**Crystals of space group P-31m: lattice parameter a and formation energy**

We now look at 18 crystals of space group P-31m. Their lattice parameter a and formation energy, as given below, come from rev-vdW-DF2 calculations carried out in VASP 6.6.1. The mean atomic mass is simply worked out from the formula, so it is not a result of the calculations.

```
crystal    a (Å)  formation energy (eV/atom)  mean atomic mass (u)
Si6O      5.0862                       0.291                    26
TiV2S6    5.6127                      −1.162                    38
HfCl3     5.9945                      −1.811                    71
TiPt2S6   6.0298                      −0.732                    70
ZrPt2S6   6.0549                      −0.796                    75
Sn6O      6.0647                      −0.190                   104
Ti2SnS6   6.0887                      −1.078                    45
ZrTiCl6   6.2547                      −1.878                    44
TiSn2S6   6.2834                      −0.751                    53
ZrHfCl6   6.3176                      −1.902                    60
HfNb2Te6  6.4782                      −0.536                   126
SnCl3     6.5606                      −0.985                    56
ScSiTe3   7.0217                      −0.670                    91
InSiTe3   7.1153                      −0.187                   105
AlSnTe3   7.1647                      −0.218                   106
InGeTe3   7.1922                      −0.163                   114
TlGeTe3   7.3346                      −0.031                   132
AlPbTe3   7.4497                      −0.136                   123
```

There is a general tendency for the lattice parameter a to be larger in crystals whose mean atomic mass is higher. Compare Sn6O with SnCl3. Although the mean atomic mass of Sn6O (104 u) is higher than that of SnCl3 (56 u), the lattice parameter a of Sn6O (6.0647 Å) is smaller than that of SnCl3 (6.5606 Å).